Table of density of states near the Fermi level and mean nearest-neighbour distance for films that contain carbon

The table lists the density of states near the Fermi level and mean nearest-neighbour distance of 16 films that contain carbon. All values were calculated with PBEsol in GPAW.

```
crystal	crystal structure	film	DOS within 0.2 eV of the Fermi level (states/eV per atom)	mean nearest-neighbour distance (Å)
Si2GeC(100)	P-4m2	12.2 Å	0.131	2.0582
HfTaC2(110)	P4/mmm	9.0 Å	0.207	2.1904
Ga2InTl3C3(10-10)	P-62m	16.0 Å	0.213	2.3455
SiGeC(11-20)	P3m1	8.2 Å	0.262	1.9667
TaC(001)	rock salt	13.3 Å	0.278	2.1669
VSiC2(11-20)	P3m1	7.8 Å	0.356	1.8583
Si2GeSnC2(11-20)	P3m1	7.0 Å	0.417	1.9763
WSiC2(11-20)	R3m	4.6 Å	0.441	1.8697
Ta2VC3(010)	Immm	6.5 Å	0.472	2.0987
CaCO(100)	I4mm	9.0 Å	0.543	1.6452
TiNbC2(11-20)	R-3m	6.2 Å	0.555	2.0737
Nb3WC2(100)	–	11 Å, W at the surface	0.603	2.1217
Ta2C(10-10)	CdI2 type	13.4 Å	0.645	2.1523
InC(0001)	P6_3/mmc	5.0 Å	0.710	2.2132
Ta2Nb4C3(10-10)	–	8 Å, Ta at the surface	0.940	2.1347
Nb2C(100)	Pnma	5.4 Å	0.976	2.1065
```

The highest density of states near the Fermi level here is 0.976 states/eV per atom, for Nb2C(100). The lowest is 0.131 states/eV per atom, for Si2GeC(100). Knowing the density of states near the Fermi level of a crystal in this table says little about its mean nearest-neighbour distance. The 4 crystals that contain niobium have a mean density of states near the Fermi level of 0.768 states/eV per atom. The others have a mean of 0.390 states/eV per atom.